This table holds density of states near the Fermi level and work function for 8 films that contain oxygen. The values come from PBEsol calculations in GPAW. Crystal structures come from a prior relaxation with r2SCAN.

```
crystal        crystal structure    film  DOS within 0.2 eV of the Fermi level (states/eV per atom)  work function (eV)
Ti6NO2(11-20)              P-31m  10.2 Å                                                      1.095                 3.4
Ag2O(11-20)            CdI2 type   6.2 Å                                                      0.760                 5.0
RuO2(110)                 rutile   9.5 Å                                                      0.715                 5.5
Ti2NbWO8(001)               Immm   3.4 Å                                                      0.655                 4.9
IrO2(101)                 rutile   7.7 Å                                                      0.592                 5.3
ScWO4(010)                  Cmmm  13.9 Å                                                      0.470                 4.6
AlWO4(010)                P2_1/c   9.0 Å                                                      0.414                 4.8
VO2(110)                P4_2/mnm   6.4 Å                                                      0.413                 5.4
```

The work function ranges from 3.4 eV for Ti6NO2(11-20) to 5.5 eV for RuO2(110). Density of states near the Fermi level and work function show no clear relation in this table.